We run PET-OMAD-S calculations in UPET on 10 crystals that contain lanthanum and collect their density and mean nearest-neighbour distance in the table below. One column is not a calculated result: the mean atomic mass, which we read off the formula.

```
crystal     structure  density (g/cm³)  mean atomic mass (u)  mean nearest-neighbour distance (Å)
LaTl        CsCl type            9.567                   172                                3.383
LaFeGe3          I4mm            7.516                    83                                2.447
LaIn2            Imma            7.411                   123                                3.071
LaGe2          P6/mmm            6.731                    95                                2.781
LaCu2Si2         Fmmm            6.478                    64                                2.548
LaSeF        P6_3/mmc            6.159                    79                                2.673
LaGaSe3          R-3c            6.140                    89                                2.654
KLaZrNbO6       F-43m            5.622                    46                                2.183
LaYAl4          F-43m            4.487                    56                                2.961
BaLaAl2Si2       P6mm            4.288                    64                                2.782
```

The density runs from 4.288 g/cm³ for BaLaAl2Si2 up to 9.567 g/cm³ for LaTl. Density and mean atomic mass tend to move together here: a higher density usually comes with a higher mean atomic mass. LaFeGe3 breaks this: its density is 7.516 g/cm³ against 6.731 g/cm³ for LaGe2, so it has the higher density, yet its mean atomic mass of 83 u is lower than the 95 u of LaGe2. More room per atom explains it. LaGe2 has 23.37 Å³ per atom and LaFeGe3 has 18.23 Å³. With density equal to mean atomic mass over volume per atom, that is enough to make LaGe2 less dense, even though its atoms are heavier.